## Crystals that contain nitrogen: calculated Young's modulus and maximum zone-centre phonon frequency without LO shift

The table below lists the Young's modulus and maximum zone-centre phonon frequency without LO shift of 13 crystals that contain nitrogen, calculated with PET-OMat-S in UPET.

```
crystal             Young's modulus (GPa)  max. phonon at Γ, no LO shift (cm⁻¹)
Hf4CN2 (I4/mmm)                     305.6                                641.55
HfCrN2 (P3m1)                       127.3                                573.54
ZnAl6SiN8 (Pm)                      296.9                                851.24
Ta5NbC3N3 (Imm2)                    405.4                                756.79
V2PN (R-3m)                         191.3                                602.11
Zr3HfTi2N6 (Cm)                     340.5                                543.51
Ta3NbN4O4 (Cm)                      184.3                                923.92
Sc2AlInN4 (C2/m)                    280.7                                631.67
Al5In3Sb4P2N2 (Cm)                   59.8                                566.92
TaNbV2N4 (Pmm2)                     547.4                                707.15
AlFe6SbN2 (Fm-3m)                   214.6                                660.01
ScAlN2 (P4/mmm)                     390.7                                629.95
NaScI2N2 (P4/mbm)                    30.5                               1826.32
```

The highest maximum zone-centre phonon frequency without LO shift in the table, 1826.32 cm⁻¹, is found for NaScI2N2. At the other end, Zr3HfTi2N6 has the lowest maximum zone-centre phonon frequency without LO shift, 543.51 cm⁻¹. Set against the maximum zone-centre phonon frequency without LO shift, the Young's modulus of these crystals shows no evident trend. Averaged over the 3 crystals that contain scandium, the maximum zone-centre phonon frequency without LO shift is 1029.31 cm⁻¹. For the remaining crystals the mean is 682.67 cm⁻¹.